**Crystals of space group C2/m, calculated Young's modulus and bulk modulus**

Listed are 10 crystals of space group C2/m with their Young's modulus and bulk modulus, all computed at the MACE-MPA-0 level in MACE 0.3.16.

```
crystal,Young's modulus (GPa),bulk modulus (GPa)
Ta2NbAl9,281.83,161.18
Ba2SnPbO6,120.82,117.49
WMoSi4,460.43,278.42
Pb6SeS5,62.15,48.79
Mn2Fe2CoNiPt2,214.03,172.90
BaAu2PbO4,37.20,46.17
Ru3PbO8,167.47,166.36
Mn3Fe2CoPt2,184.26,136.68
Co4PtSi10,138.76,170.31
MnCo2Ni3,252.89,177.92
```

Young's modulus and bulk modulus tend to rise together: a higher Young's modulus mostly means a higher bulk modulus. Ta2NbAl9 and Mn2Fe2CoNiPt2 run against the tendency. Ta2NbAl9 has the higher Young's modulus, 281.83 GPa against 214.03 GPa, yet the lower bulk modulus, 161.18 GPa against 172.90 GPa. The 4 crystals that contain lead have a mean Young's modulus of 96.91 GPa, the others one of 255.37 GPa. The Young's modulus is highest for WMoSi4 and lowest for BaAu2PbO4, at 460.43 GPa and 37.20 GPa.